# Calculated Fermi velocity and density of states near the Fermi level for crystals that contain barium

With LDA in GPAW, we calculate the Fermi velocity and density of states near the Fermi level of 6 crystals that contain barium and list them below. Before these calculations, we relax the crystal structures with PBEsol. The formula fixes the mean atomic mass, so no calculation enters it.

| crystal | mean Fermi velocity (×10⁵ m/s) | mean atomic mass (u) | DOS within 0.2 eV of the Fermi level (states/eV per atom) |
|---|---|---|---|
| BaSi2 (P6/mmm) | 5.671 | 64.5 | 0.6 |
| BaAg2Pb (R-3m) | 6.670 | 140.1 | 0.3 |
| BaCdPb2 (Amm2) | 5.734 | 166.0 | 0.4 |
| BaCdSn2 (Amm2) | 5.994 | 121.8 | 0.4 |
| BaHfZn2 (P4/mmm) | 3.998 | 111.6 | 0.7 |
| BaHg (CsCl type) | 6.965 | 169.0 | 0.7 |

Crystals with a higher Fermi velocity mostly have a higher mean atomic mass as well. BaSi2 and BaHfZn2 break the tendency. The Fermi velocity is higher for BaSi2 (5.671 ×10⁵ m/s, against 3.998 ×10⁵ m/s), while the mean atomic mass is lower for BaSi2 (64.5 u, against 111.6 u). The Fermi velocity is highest for BaHg and lowest for BaHfZn2: 6.965 ×10⁵ m/s against 3.998 ×10⁵ m/s. A similar Fermi velocity does not guarantee a similar mean atomic mass: BaSi2 and BaCdPb2 give 5.671 ×10⁵ m/s and 5.734 ×10⁵ m/s, but 64.5 u and 166.0 u.